We calculate the minimum direct gaps of 10 crystals that contain aluminium with HSE06 in VASP and collect the values in the table below. All structures were relaxed with PBEsol before these calculations. The mean atomic mass is not a result of the calculations but follows from the formula.

```
crystal      structure  mean atomic mass (u)  minimum direct gap (eV)
VAlO4           I4_1/a                    24                      3.5
AlGaSbAs          Pmm2                    73                      1.0
Al7GaN8           Pmm2                    23                      4.5
Al3Ga3As4P2         Cm                    54                      2.0
YScAl2N4          P2/m                    30                      1.8
AlIn2As3          Imm2                    80                      1.2
AlGaO3            R-3c                    29                      4.8
Ba2TaAlO6       P4/mmm                    58                      2.6
YAl2InN4           R3m                    39                      3.0
VAlO4          P-42_1m                    24                      2.2
```

The mean atomic mass and the minimum direct gap largely move in opposite directions. Ba2TaAlO6 and YScAl2N4 go against this tendency: Ba2TaAlO6 has the higher mean atomic mass (58 u against 30 u), yet its minimum direct gap is larger (2.6 eV against 1.8 eV).